### Crystals of space group P2_1: calculated lattice parameter a and lattice parameter b

In this example we computed the lattice parameter a and lattice parameter b of 6 crystals of space group P2_1. Every calculation used LDA and was run in GPAW.

| crystal | a (Å) | b (Å) |
|---|---|---|
| Sn2PN3 | 5.3197 | 5.367 |
| SiGeO4 | 4.8635 | 4.890 |
| Ru2SiGe | 4.7261 | 4.733 |
| Al2CoRu | 4.6501 | 4.623 |
| GaFe2As | 4.5444 | 4.546 |
| Co2SiGe | 4.4447 | 4.446 |

When we sorted the crystals by lattice parameter b and then by lattice parameter a, the two orders were exactly the same, with no exception. The lattice parameter a was largest for Sn2PN3 at 5.3197 Å and smallest for Co2SiGe at 4.4447 Å.